Results for sheets that contain selenium: ionisation energy, minimum direct gap and electron affinity

We calculated the ionisation energy, minimum direct gap and electron affinity of 18 sheets that contain selenium with rev-vdW-DF2, using CP2K. The results are collected in the table. Structure relaxation had been done in advance, with PBE+D3(BJ).

```
crystal	form	ionisation energy (eV)	minimum direct gap (eV)	electron affinity (eV)
ZrHfSe4	single layer	5.7	0.44	5.3
BiSbTe2Se	2 layers	5.0	0.54	4.5
ZrHf2Se6	single layer	5.7	0.57	5.3
ZrHf2Se4S2	2 layers	5.8	0.59	5.4
As2Se3	3 layers	5.2	0.75	4.6
Hf3Se5S	2 layers	5.8	0.79	5.2
InSe	3 layers	5.6	0.81	4.9
ZrHf2Se2S4	2 layers	6.1	0.89	5.4
PtSnSe4	2 layers	5.5	0.94	4.8
GaSe	4 layers	5.3	0.99	4.4
Pt2SnSe6	2 layers	5.5	1.12	4.7
PtSn2Se4S2	single layer	5.9	1.21	4.9
ReSeS	2 layers	5.3	1.31	4.1
W2Se3S	2 layers	5.4	1.37	4.1
HfSe2	single layer	5.7	1.48	5.1
WMoSe4	single layer	5.2	1.55	3.7
MoSe2	single layer	5.4	1.57	3.9
SrSbSe3	single layer	6.1	1.58	4.8
```

The mean electron affinity was 5.3 eV among the 6 crystals that contain hafnium and 4.5 eV among the rest. On the whole, the electron affinity tended to be larger where the ionisation energy was higher. SrSbSe3 and ZrHfSe4 went against the tendency. The ionisation energy was higher for SrSbSe3 (6.1 eV) than for ZrHfSe4 (5.7 eV), while the electron affinity of SrSbSe3 (4.8 eV) was smaller than that of ZrHfSe4 (5.3 eV).